### Results for crystals that contain boron: densities

Calculations with PBE in VASP gave the densities shown below for 16 crystals that contain boron. No calculation is needed for the mean atomic mass, which follows from the formula.

```
crystal      structure  density (g/cm³)  mean atomic mass (u)
LiB7             P-6m2             2.35                 10.33
B2F       antifluorite             1.81                 13.54
B5P               P3m1             2.37                 14.17
B5P3            I4/mmm             3.41                 18.37
Be3B2Cl3        P4/mmm             2.01                 19.38
B2P3              P3m1             3.03                 22.91
B5As2            Fd-3m             4.31                 29.13
CsB3          P6_3/mmc             3.96                 41.34
BAs           P4_2/mnm             4.82                 42.87
Zr2B3            Pm-3m             4.74                 42.98
B3As4            I-43d             5.05                 47.45
B2Te             Pn-3m             4.17                 49.74
B3As5               Cm             5.26                 50.88
InB3As4           Amm2             5.24                 55.87
Pr2B             P-62m             6.09                 97.54
TlB             I4/mmm            10.28                107.59
```

The density is highest for TlB, at 10.28 g/cm³, and lowest for B2F, at 1.81 g/cm³. The mean atomic mass and the density tend to rise together. Where the mean atomic mass is higher, the density is mostly higher. B2Te departs from the tendency relative to BAs: a higher mean atomic mass (49.74 u against 42.87 u) with a lower density (4.17 g/cm³ against 4.82 g/cm³). B2Te is less dense than BAs because its atoms take up more room (19.8 Å³ against 14.8 Å³ per atom). Density is mean atomic mass over volume per atom, and the volume ratio exceeds the mass ratio. Be3B2Cl3 also runs against the tendency. Its mean atomic mass is higher than that of B5P (19.38 u against 14.17 u), yet its density is lower than that of B5P (2.01 g/cm³ against 2.37 g/cm³). The heavier atoms of Be3B2Cl3 would raise its density. Its volume per atom of 16.0 Å³, against 9.9 Å³ for B5P, lowers it by more. Density being mean atomic mass divided by volume per atom, Be3B2Cl3 ends up the less dense crystal.

As a rule, PBE volumes are slightly larger than measured, so the densities are slightly low.